**Results for crystals that contain mercury: shear modulus and formation energy**

The following table gives calculated values for 13 crystals that contain mercury: the shear modulus and formation energy, obtained with SevenNet-l3i5+D3(BJ) in SevenNet 0.13.0.

```
crystal             shear modulus (GPa)  formation energy (eV/atom)
HgSbAsO6 (P312)                      36                       −1.14
MgZn3HgS5 (R3m)                      21                       −0.84
Mg7HgSe2S6 (Cm)                      16                       −1.27
MgHgS2 (P3m1)                        15                       −0.83
ZnHgSe2 (P6_3mc)                     14                       −0.38
ZnHgSeS (R3m)                        14                       −0.43
Zn3CdHg2Se6 (Cm)                     14                       −0.46
MgZnHgTe3 (C222_1)                   14                       −0.43
MgHgSe2 (P6_3mc)                     13                       −0.67
CdHgS2 (P3m1)                        12                       −0.45
MgCd2HgSe4 (Cm)                      12                       −0.61
Cd3Hg4Se3S4 (R3m)                    12                       −0.37
Cd3HgTe2Se2 (P3m1)                   10                       −0.37
```

Crystals with a higher shear modulus tend to have a lower formation energy, though not without exception. An exception can be seen in ZnHgSe2 and MgCd2HgSe4. With a shear modulus of 14 GPa against 12 GPa, ZnHgSe2 has the higher shear modulus, and still its formation energy is higher: −0.38 eV/atom against −0.61 eV/atom for MgCd2HgSe4.

These results do not tell us whether each crystal can actually be made. Some of them are known only from calculations.